This page collects calculated minimum direct gaps for 11 crystals of space group P2_1/m. The calculations used LDA as implemented in GPAW 26.7.0. The geometries used here were relaxed with r2SCAN+D3(BJ) in a separate step. The mean atomic mass is not a calculated result. It follows from the formula.

```
crystal	minimum direct gap (eV)	mean atomic mass (u)
W2SeS3	1.4	90.47
Mo2SeS3	1.4	61.18
WMoSe3S	1.3	91.46
HfS2	1.2	80.87
HfS3	1.0	68.67
Sn2SeS3	0.9	68.76
SnSeS	0.9	76.58
HfSeS	0.8	96.51
ZrSeS	0.7	67.42
BiSbTe3	0.2	142.71
TiS3	0.2	36.01
```

Among the 7 crystals that contain selenium, the minimum direct gap averages 1.1 eV. The other crystals average 0.7 eV. The mean atomic mass varies without a clear pattern when the crystals are ordered by minimum direct gap.